## Ionisation energy and electron affinity across films that contain strontium

This table gives ionisation energy and electron affinity for 10 films that contain strontium. Calculations done in Quantum ESPRESSO at the LDA level.

| crystal | crystal structure | film | ionisation energy (eV) | electron affinity (eV) |
|---|---|---|---|---|
| Sr2CaF6(11-20) | P-3m1 | 3.9 Å | 7.422 | 1.403 |
| SrTiO3(100) | I4/mcm | 8.2 Å | 6.544 | 4.020 |
| Sr2ZrTiO6(100) | I4/m | 11.1 Å | 6.490 | 3.425 |
| Sr2HfTiO6(100) | I4/m | 8.3 Å | 6.464 | 3.412 |
| Sr2MgWO6(100) | I4/m | 11.0 Å | 5.768 | 3.896 |
| SrS(001) | rock salt | 14.8 Å | 4.753 | 2.589 |
| SrLaCuO4(100) | I4mm | 3.8 Å | 4.624 | 4.570 |
| SrAgAs(11-20) | P6_3/mmc | 4.4 Å | 4.045 | 3.460 |
| Sr3Ca2O5(010) | C2/m | 3.5 Å | 3.728 | 1.609 |
| BaSrCuO3(010) | Imm2 | 8.0 Å | 3.638 | 2.874 |

For electron affinity, SrLaCuO4(100) is at the top with 4.570 eV and Sr2CaF6(11-20) at the bottom with 1.403 eV. Sorting by ionisation energy says little about electron affinity here. 7 crystals contain oxygen. Their mean electron affinity is 3.401 eV. The others average 2.484 eV.